We calculated the band gap, mean nearest-neighbour distance and surface energy of 6 films with (001) faces that contain iodine with PBEsol, using Quantum ESPRESSO 7.5, and list them in the table.

| crystal | crystal structure | film | band gap (eV) | mean nearest-neighbour distance (Å) | surface energy (J/m²) |
|---|---|---|---|---|---|
| Cd2P3I(001) | C2/c | 3.7 Å | 1.24 | 2.429 | 0.426 |
| PbI2(001) | rutile | 11.8 Å | 1.85 | 3.085 | 0.193 |
| NaIO4(001) | I4_1/a | 14.7 Å | 1.98 | 1.910 | 0.196 |
| CsBaI3(001) | Pnma | 10.1 Å | 3.66 | 3.469 | 0.144 |
| NaI(001) | rock salt | 12.8 Å | 3.72 | 3.163 | 0.116 |
| CsI(001) | rock salt | 7.6 Å | 4.01 | 3.751 | 0.075 |

The band gap ranges from 1.24 eV for Cd2P3I(001) up to 4.01 eV for CsI(001). The surface energy and the band gap largely run against each other: a higher surface energy usually comes with a smaller band gap. NaIO4(001) and PbI2(001) provide a counterexample. The surface energy of NaIO4(001) is higher (0.196 J/m² against 0.193 J/m²), but the band gap of NaIO4(001) is larger (1.98 eV against 1.85 eV).